Below are the density of states near the Fermi level and Fermi velocity of 18 crystals that contain zinc, all calculated in VASP at the r2SCAN level. Structures: relaxed with PBEsol before these calculations.

```
crystal     structure  DOS within 0.2 eV of the Fermi level (states/eV per atom)  mean Fermi velocity (×10⁵ m/s)
Ti2ZnNi        P4/mmm                                                       1.16                           2.204
ZnCr2Ni        P4/mmm                                                       1.05                           2.629
ZnCo2Ni        P4/mmm                                                       0.71                           3.213
YTaZnRe         F-43m                                                       0.64                           3.401
ZnNiTe2         P-3m1                                                       0.59                           5.989
ZnGaNi2        P4/mmm                                                       0.51                           5.403
TbZn2Ga       Heusler                                                       0.44                           4.213
ZnFe2Ni        P4/mmm                                                       0.44                           5.189
ZnSiSb2        P4/mmm                                                       0.43                          10.995
ZnTe        rock salt                                                       0.42                           6.417
ZnAlGe           P4mm                                                       0.37                          11.291
ZnAl             Cmmm                                                       0.35                          13.942
LiZnAl           P4mm                                                       0.33                           9.603
ZnFeO2         P4/mmm                                                       0.32                           4.487
ZnCu3            Pmmm                                                       0.29                           9.788
ZnIn2Pd          Pmm2                                                       0.28                           9.132
Zn2Pb    antifluorite                                                       0.26                          11.345
ZnHgS2         P4/mmm                                                       0.24                           6.278
```

Crystals with a higher density of states near the Fermi level mostly have a lower Fermi velocity. The trend fails for ZnAlGe against ZnHgS2. With the higher density of states near the Fermi level (0.37 states/eV per atom against 0.24 states/eV per atom), ZnAlGe has the higher Fermi velocity (11.291 ×10⁵ m/s against 6.278 ×10⁵ m/s). Of all entries, ZnAl has the highest Fermi velocity, at 13.942 ×10⁵ m/s, while Ti2ZnNi has the lowest, at 2.204 ×10⁵ m/s.